The maximum atomic spin moment and density of states near the Fermi level of 6 point defects in crystals that contain nitrogen follow. They were calculated with VASP, using r2SCAN. Structures: relaxed first with PBEsol, a separate method.

| crystal | crystal structure | defect | max. spin moment of an atom (μB) | DOS within 0.4 eV of the Fermi level (states/eV per atom) |
|---|---|---|---|---|
| FeAg3C6N6 | P-31m | B-doped, cell of 32 atoms | 0.817 | 0.161 |
| TiWCN | P3m1 | 11.1% Zr | 0.692 | 0.297 |
| Ti2CrN3 | P-3m1 | Sn-doped, cell of 24 atoms | 2.669 | 0.335 |
| ZrTi2CN2 | I4/mmm | Fe-doped, cell of 30 atoms | 3.332 | 0.340 |
| MoN | P6_3/mmc | Gd-doped, cell of 32 atoms | 6.688 | 0.372 |
| ScV4N5 | P4/mmm | N vacancy (4-fold site), cell of 29 atoms | 0.341 | 0.379 |

The maximum atomic spin moment is largest for Gd-doped MoN, 6.688 μB, and smallest for the N vacancy in ScV4N5, 0.341 μB. The density of states near the Fermi level does not predict the maximum atomic spin moment here. No clear tendency is visible.